Calculated Drude plasma energy and longitudinal speed of sound for crystals that contain titanium

For 9 crystals that contain titanium, the Drude plasma energy and longitudinal speed of sound were calculated with PBEsol in the unnamed code and are given in the table.

<table>
<tr><th>crystal</th><th>Drude plasma energy (eV)</th><th>longitudinal speed of sound (km/s)</th></tr>
<tr><td>TiTaMo2 (P4mm)</td><td>6.59</td><td>5.32</td></tr>
<tr><td>Ti2MoCN2 (I4mm)</td><td>6.40</td><td>8.84</td></tr>
<tr><td>TiTaNbC3 (Imm2)</td><td>6.36</td><td>8.05</td></tr>
<tr><td>TiCoAg2 (P4mm)</td><td>4.02</td><td>4.57</td></tr>
<tr><td>TiAl2Rh (P3m1)</td><td>3.71</td><td>6.04</td></tr>
<tr><td>Ti2GaN (R3m)</td><td>3.61</td><td>7.46</td></tr>
<tr><td>Ti2AlPt (P3m1)</td><td>3.58</td><td>5.27</td></tr>
<tr><td>Li2TiAl (Heusler)</td><td>3.47</td><td>7.07</td></tr>
<tr><td>TiAlNiCu (F-43m)</td><td>3.28</td><td>6.32</td></tr>
</table>

TiTaMo2 has the highest Drude plasma energy of the table, 6.59 eV, and TiAlNiCu the lowest, 3.28 eV. The Drude plasma energy and the longitudinal speed of sound do not appear to be related in any clear way here. For Ti2GaN and Ti2AlPt, the Drude plasma energy is almost the same (3.61 eV, 3.58 eV), whereas the longitudinal speed of sound is clearly different (7.46 km/s, 5.27 km/s).